### Change in volume per atom and distance to the site's neighbours for point defects in crystals that contain aluminium

Calculations with MACE-MPA-0 in MACE provided the change in volume per atom and distance to the site's neighbours for the 6 point defects in crystals that contain aluminium in the following table.

```
crystal,crystal structure,defect,change in volume (%),mean distance to neighbours (Å)
Al4CuRu,R-3m,"Pb-doped, cell of 24 atoms",2.3,2.6993
Al2O3,R3m,"Ga-doped, cell of 35 atoms",1.2,1.9013
AlGa2In3N6,Cm,"Cd-doped, cell of 36 atoms",0.5,2.2093
AlRh,CsCl type,"Mn-doped, cell of 32 atoms",0.4,2.6377
Al4SbP3,P-43m,"Sn-doped, cell of 32 atoms",0.2,2.5930
AlInP2,Cm,16.7% Zn,-2.0,2.4379
```

Between change in volume per atom and distance to the site's neighbours, the table shows no evident trend.